Table of electron affinity and minimum direct gap for films with (001) faces

The following table gives calculated values for 10 films with (001) faces: the electron affinity and minimum direct gap, obtained with HSE06@PBE in GPAW. The crystal structures were relaxed beforehand with PBEsol.

| crystal | crystal structure | film | electron affinity (eV) | minimum direct gap (eV) |
|---|---|---|---|---|
| LiI(001) | – | 15 Å, Li at the surface | 1.355 | 5.24 |
| ZnF2(001) | – | 8 Å, Zn at the surface | 3.558 | 6.16 |
| AlGaInN3(001) | P2_1 | 9.8 Å | 4.158 | 2.81 |
| RbAuTe(001) | Pmma | 7.2 Å | 2.250 | 1.81 |
| BiPO4(001) | Cmcm | 7.2 Å | 2.725 | 5.58 |
| NaClO3(001) | P2_1/m | 18.7 Å | 1.062 | 6.81 |
| YN(001) | rock salt | 7.3 Å | 2.447 | 1.44 |
| C(001) | Ia-3 | 8.9 Å, H-capped | 0.764 | 3.24 |
| MoPbO4(001) | I4_1/a | 12.0 Å | 3.917 | 3.92 |
| SiGe(001) | C2/c | 8.3 Å, H-capped | 3.241 | 2.07 |

Comparing the electron affinity with the minimum direct gap, no clear pattern appears in these data. No crystal in the table has a minimum direct gap above that of NaClO3(001), which is 6.81 eV, and none has one below that of YN(001), which is 1.44 eV. A mean minimum direct gap of 5.44 eV is found for the 3 crystals that contain oxygen, against 3.25 eV for the remaining ones.